The outward shift of the neighbours and maximum atomic spin moment shown below for 10 point defects in crystals that contain germanium were calculated with PBEsol, with every run done in GPAW.

```json
[
  {"crystal": "FeCo2Ge", "crystal structure": "Heusler", "defect": "Co-on-Ge antisite, cell of 32 atoms", "mean outward shift of neighbours (Å)": 0.04, "max. spin moment of an atom (μB)": 2.71},
  {"crystal": "Mg2SiGeO6", "crystal structure": "R3", "defect": "Mg vacancy (site 1 of 2), cell of 39 atoms", "mean outward shift of neighbours (Å)": 0.08, "max. spin moment of an atom (μB)": 0.18},
  {"crystal": "CrGeTe3", "crystal structure": "–", "defect": "Te-on-Cr antisite, sheet, cell of 30 atoms", "mean outward shift of neighbours (Å)": 0.26, "max. spin moment of an atom (μB)": 2.69},
  {"crystal": "Si3Ge3N8", "crystal structure": "P3", "defect": "N vacancy (site 3 of 8), cell of 27 atoms", "mean outward shift of neighbours (Å)": -0.05, "max. spin moment of an atom (μB)": 0.11},
  {"crystal": "SiGe5N8", "crystal structure": "Pm", "defect": "Ge vacancy (site 3 of 5), cell of 27 atoms", "mean outward shift of neighbours (Å)": 0.05, "max. spin moment of an atom (μB)": 0.33},
  {"crystal": "SiGe", "crystal structure": "Cm", "defect": "Si vacancy (site 4 of 4), cell of 31 atoms", "mean outward shift of neighbours (Å)": -0.54, "max. spin moment of an atom (μB)": 0.01},
  {"crystal": "V6GaGe", "crystal structure": "Pm-3", "defect": "Ga-on-Ge antisite, cell of 32 atoms", "mean outward shift of neighbours (Å)": 0.02, "max. spin moment of an atom (μB)": 0.15},
  {"crystal": "GeSnO4", "crystal structure": "Pmn2_1", "defect": "Ge vacancy, cell of 23 atoms", "mean outward shift of neighbours (Å)": 0.12, "max. spin moment of an atom (μB)": 0.44},
  {"crystal": "GeSnC2", "crystal structure": "–", "defect": "Ge vacancy, sheet, cell of 31 atoms", "mean outward shift of neighbours (Å)": 0.01, "max. spin moment of an atom (μB)": 0.33},
  {"crystal": "Ge", "crystal structure": "P6_3/mmc", "defect": "Ge vacancy, +1.5% biaxial strain in the (0001) plane, cell of 35 atoms", "mean outward shift of neighbours (Å)": -0.25, "max. spin moment of an atom (μB)": 0.00}
]
```

Crystals with a larger maximum atomic spin moment tend to have a larger outward shift of the neighbours as well, though not without exceptions. The trend has exceptions. The Co-on-Ge antisite in FeCo2Ge has a larger maximum atomic spin moment than the Mg vacancy in Mg2SiGeO6 (2.71 μB against 0.18 μB), yet its outward shift of the neighbours, 0.04 Å, is smaller than that of the Mg vacancy in Mg2SiGeO6, 0.08 Å.